### Sheets that contain selenium: electron affinity, ionisation energy and band gap

The table lists the electron affinity, ionisation energy and band gap of 11 sheets that contain selenium, as calculated with optB88-vdW in VASP. Relaxation of the crystal structures had been carried out with PBE+D3(BJ) in advance.

```
crystal             form  electron affinity (eV)  ionisation energy (eV)  band gap (eV)
WSeS            4 layers                     3.9                   4.711           0.85
WMoSe4          2 layers                     4.1                   5.256           1.13
Bi2Se3          2 layers                     5.3                   5.806           0.50
ZrHf2Se6        4 layers                     5.4                   5.700           0.30
Sb2Se3          2 layers                     5.1                   5.414           0.29
Ta2GaBiSe8      2 layers                     5.1                   5.659           0.59
HfSn2Se6        2 layers                     5.8                   6.050           0.25
Mo2SeS3         2 layers                     4.2                   5.223           1.04
InSe        single layer                     4.7                   6.237           1.58
GeSnSe4     single layer                     5.8                   5.951           0.19
ZrHfSe4     single layer                     5.3                   5.724           0.41
```

Where the band gap is larger, the electron affinity is usually smaller. InSe does not follow this tendency. Compared with WSeS, it has the larger band gap (1.58 eV against 0.85 eV), but the larger electron affinity (4.7 eV against 3.9 eV). In addition, Bi2Se3 deviates from the tendency when compared with Sb2Se3. Its band gap is larger (0.50 eV compared with 0.29 eV), whereas its electron affinity is larger than that of Sb2Se3 (5.3 eV compared with 5.1 eV).